**Films that contain lithium: surface energy and mean nearest-neighbour distance**

The table lists the surface energy and mean nearest-neighbour distance of 9 films that contain lithium. All values were calculated with PET-OMat-S+D3(BJ) in UPET.

| crystal | crystal structure | film | surface energy (J/m²) | mean nearest-neighbour distance (Å) |
|---|---|---|---|---|
| LiSiNO(100) | Pca2_1 | 5.2 Å | 1.8 | 1.6817 |
| LiPN2(110) | I-42d | 8.1 Å | 2.4 | 1.7057 |
| LiTaO3(010) | Cmcm | 7.5 Å | 2.9 | 1.8818 |
| LiNbO3(11-20) | R3c | 10.3 Å | 1.3 | 1.8933 |
| Li2TiO3(010) | C2/c | 12.8 Å | 2.5 | 1.9373 |
| LiMgN(101) | P4_2/mmc | 11.5 Å | 1.2 | 2.0775 |
| LiMgP(10-10) | P-62m | 5.7 Å | 1.4 | 2.4514 |
| Li2ScBiS4(010) | C2/m | 9.5 Å | 1.0 | 2.4808 |
| LiGdSe2(11-20) | R-3m | 6.1 Å | 1.1 | 2.6985 |

Crystals with a higher surface energy tend to have a smaller mean nearest-neighbour distance. Compare LiTaO3(010) with LiSiNO(100). With 2.9 J/m² against 1.8 J/m², LiTaO3(010) has the higher surface energy. Its mean nearest-neighbour distance, however, is larger, at 1.8818 Å against 1.6817 Å. LiGdSe2(11-20) has the largest mean nearest-neighbour distance in the table, 2.6985 Å. The smallest mean nearest-neighbour distance belongs to LiSiNO(100), at 1.6817 Å.